Comparison of maximum atomic spin moment and density of states near the Fermi level across crystals that contain manganese

The values of maximum atomic spin moment and density of states near the Fermi level shown here for 18 crystals that contain manganese come from LDA calculations carried out in SIESTA. The geometries used here come from an earlier relaxation with PBEsol.

| crystal | structure | max. spin moment of an atom (μB) | DOS within 0.2 eV of the Fermi level (states/eV per atom) |
|---|---|---|---|
| K2MnAgF6 | Fm-3m | 3.70 | 0.20 |
| MnCu2SnSe4 | I-42m | 4.25 | 0.22 |
| Mn2CuAgAs2 | P-4m2 | 3.22 | 0.32 |
| Mn2CuAgP2 | Pmm2 | 2.69 | 0.34 |
| Mn3Au2PtSb3 | P3m1 | 4.31 | 0.35 |
| Mn2Au5 | C2/m | 3.88 | 0.36 |
| Mg2MnFeO6 | P4/mmm | 2.43 | 0.39 |
| MnFeBi2O6 | R3 | 3.48 | 0.40 |
| MnFeMo4B4 | P4/m | 1.61 | 0.54 |
| MnCoB2 | Pmn2_1 | 1.50 | 0.57 |
| Mn2CuAgSb2 | P-4m2 | 3.50 | 0.57 |
| MnNi2Si | Heusler | 3.16 | 0.70 |
| MnMo | Cmmm | 1.37 | 1.08 |
| MnCo4Ni3 | P-4m2 | 2.76 | 1.14 |
| Mn3Fe3Si2 | P-6m2 | 1.28 | 1.19 |
| Mn3Cd2Fe3 | P-6m2 | 1.92 | 1.20 |
| MnFe4Co | Pm | 2.40 | 1.28 |
| Mn3Sn | P6_3/mmc | 1.49 | 1.46 |

The maximum atomic spin moment is largest for Mn3Au2PtSb3 and smallest for Mn3Fe3Si2, at 4.31 μB and 1.28 μB respectively. A larger maximum atomic spin moment tends to go with a lower density of states near the Fermi level, although not in every case. One exception is Mn2CuAgSb2 against Mn2CuAgP2: Mn2CuAgSb2 has the larger maximum atomic spin moment (3.50 μB against 2.69 μB), yet its density of states near the Fermi level is higher, at 0.57 states/eV per atom compared with 0.34 states/eV per atom.